# Minimum direct gaps in crystals that contain carbon

This table covers 6 crystals that contain carbon. It gives their minimum direct gaps, calculated with LDA. The program was FLEUR. A relaxation with r2SCAN preceded these calculations. Mean atomic mass comes from the chemical formula alone, not from the calculations.

```
crystal          minimum direct gap (eV)  mean atomic mass (u)
Si3CO8 (C2/m)                      3.104                  18.7
SiC (P6_3mc)                       3.297                  20.0
Sc2H2C (I-4m2)                     1.464                  20.8
TiSiC2 (P3m1)                      1.004                  25.0
Si7SnC8 (F-43m)                    1.421                  25.7
Y2H2C (I-4m2)                      1.235                  38.4
```

There is a negative tendency. Where the mean atomic mass is higher, the minimum direct gap is mostly smaller. Not every pair fits. For SiC the mean atomic mass is 20.0 u and the minimum direct gap is 3.297 eV. For Si3CO8 they are 18.7 u and 3.104 eV. The minimum direct gap of SiC is larger, although its mean atomic mass is higher.